Calculated values of bulk modulus and formation energy for crystals of space group P6_3mc

The following table gives calculated values of the bulk modulus and formation energy for 8 crystals of space group P6_3mc. All calculations were carried out with r2SCAN in VASP.

```
crystal    bulk modulus (GPa)  formation energy (eV/atom)
SiC                       227                     -0.3617
AlGaInN3                  176                     -0.7289
Si2PbC3                   169                      0.4640
HgS                        58                     -0.1930
AlGaInSb3                  50                     -0.2084
KSnP                       32                     -0.4503
KGeSb                      29                     -0.3302
KSnSb                      24                     -0.4291
```

The values of the bulk modulus were scattered without a clear pattern when set against the formation energy. The 3 crystals that contain potassium had a mean bulk modulus of 28 GPa, the others one of 136 GPa. Of all the crystals listed, SiC had the highest bulk modulus and KSnSb the lowest.